Crystals of space group I4/mmm, calculated mean nearest-neighbour distance, effective electron mass and band gap

Below are mean nearest-neighbour distance, effective electron mass and band gap for 8 crystals of space group I4/mmm. These are calculated values, obtained with r2SCAN+rVV10 in VASP 6.6.1. Mean atomic masses are given from the formula and are not calculation results.

```
crystal   mean nearest-neighbour distance (Å)  mean atomic mass (u)  electron mass (mₑ)  band gap (eV)
MgSc2O4                                 1.889                  25.5                0.81           2.88
HgBr                                    2.594                 140.2                0.35           2.10
La2MgO4                                 2.127                  52.3                0.55           2.81
HgCl                                    2.465                 118.0                0.59           2.58
Sc2InN3                                 2.233                  41.1                0.33           0.92
InCl                                    2.837                  75.1                0.48           1.84
Lu2MgO4                                 1.998                  62.6                0.50           3.87
YSc2InN4                                2.310                  43.7                0.35           1.02
```

The largest band gap is found for Lu2MgO4, with 3.87 eV. The smallest is found for Sc2InN3, with 0.92 eV. A larger band gap tends to go with a larger effective electron mass. This is a tendency, not a strict rule.

The tendency does not hold for Lu2MgO4 and HgCl. Here Lu2MgO4 has the larger band gap, 3.87 eV against 2.58 eV, but a smaller effective electron mass, 0.50 mₑ against 0.59 mₑ. The 3 crystals that contain indium have a mean band gap of 1.26 eV. The others have a mean of 2.85 eV.